Calculated electron–phonon coupling constant, transverse speed of sound, density of states near the Fermi level and electron mean free path at 300 K of crystals that contain indium

The table lists the electron–phonon coupling constant, transverse speed of sound, density of states near the Fermi level and electron mean free path at 300 K of 10 crystals that contain indium, calculated with PBEsol in the unnamed code.

| crystal | electron–phonon coupling λ | transverse speed of sound (km/s) | DOS within 0.2 eV of the Fermi level (states/eV per atom) | electron mean free path at 300 K (nm) |
|---|---|---|---|---|
| In2Ni3Pd (P-6m2) | 0.554 | 2.2 | 0.861 | 3 |
| V2InN (P6_3/mmc) | 0.491 | 3.5 | 0.768 | 3 |
| InAuPdSb (P3m1) | 0.430 | 1.7 | 0.349 | 9 |
| InAu2Pd (P4/mmm) | 0.418 | 1.4 | 0.444 | 8 |
| In2Rh (antifluorite) | 0.332 | 1.9 | 0.514 | 13 |
| InCu4Pd (F-43m) | 0.320 | 2.2 | 0.329 | 11 |
| Y3InO (Pm-3m) | 0.318 | 2.9 | 0.552 | 7 |
| In3NiAg (P3m1) | 0.243 | 2.0 | 0.251 | 16 |
| SrMg2InGe (I4mm) | 0.242 | 2.7 | 0.277 | 14 |
| InNi2Cu (I4/mmm) | 0.128 | 2.5 | 0.371 | 23 |

The highest density of states near the Fermi level in the table belongs to In2Ni3Pd (0.861 states/eV per atom), the lowest density of states near the Fermi level to In3NiAg (0.251 states/eV per atom). Electron mean free path at 300 K and density of states near the Fermi level are negatively correlated in this set: crystals whose electron mean free path at 300 K is longer mostly have a lower density of states near the Fermi level. This does not apply to every pair. In2Rh has a longer electron mean free path at 300 K than InAuPdSb (13 nm and 9 nm) and nevertheless a higher density of states near the Fermi level (0.514 states/eV per atom and 0.349 states/eV per atom).